Ionisation energy, electron affinity and minimum direct gap across films that contain tin

This table covers 10 films that contain tin. It shows ionisation energy, electron affinity and minimum direct gap. These were computed with PBE, using GPAW 26.7.0.

<table>
<tr><th>crystal</th><th>crystal structure</th><th>film</th><th>ionisation energy (eV)</th><th>electron affinity (eV)</th><th>minimum direct gap (eV)</th></tr>
<tr><td>Ge5Sn5H4(110)</td><td>–</td><td>11 Å, H-capped, H at the surface</td><td>4.5</td><td>4.155</td><td>0.33</td></tr>
<tr><td>CdSn2Te2Se(010)</td><td>P2_1/m</td><td>6.6 Å</td><td>4.8</td><td>4.350</td><td>0.55</td></tr>
<tr><td>Mg2Sn2As3P(11-20)</td><td>–</td><td>9 Å, P at the surface</td><td>5.1</td><td>4.491</td><td>0.64</td></tr>
<tr><td>SnGeSiC(11-20)</td><td>P3m1</td><td>3.8 Å</td><td>4.7</td><td>3.990</td><td>0.76</td></tr>
<tr><td>Tl2CdSnTe4(100)</td><td>I-42m</td><td>4.3 Å</td><td>5.2</td><td>4.521</td><td>0.88</td></tr>
<tr><td>SnS2(110)</td><td>Fd-3m</td><td>7.9 Å</td><td>5.8</td><td>4.876</td><td>0.91</td></tr>
<tr><td>Ge2SnTe2S(010)</td><td>Cm</td><td>8.4 Å</td><td>4.7</td><td>3.952</td><td>1.00</td></tr>
<tr><td>SiSn(100)</td><td>Pmma</td><td>6.3 Å, H-capped</td><td>4.7</td><td>3.394</td><td>1.39</td></tr>
<tr><td>Si4GeSn(100)</td><td>Imm2</td><td>4.0 Å, H-capped</td><td>4.8</td><td>3.262</td><td>1.53</td></tr>
<tr><td>SrSnSe2(11-20)</td><td>R-3m</td><td>4.4 Å</td><td>4.5</td><td>2.408</td><td>2.05</td></tr>
</table>

Sort the crystals by ionisation energy. The electron affinity then mostly rises along the list. So a higher ionisation energy tends to go with a larger electron affinity. Compare Si4GeSn(100) with Ge5Sn5H4(110). Si4GeSn(100) has the higher ionisation energy: 4.8 eV against 4.5 eV. Its electron affinity is smaller, though: 3.262 eV against 4.155 eV. SnS2(110) has the largest electron affinity, at 4.876 eV. SrSnSe2(11-20) has the smallest, at 2.408 eV.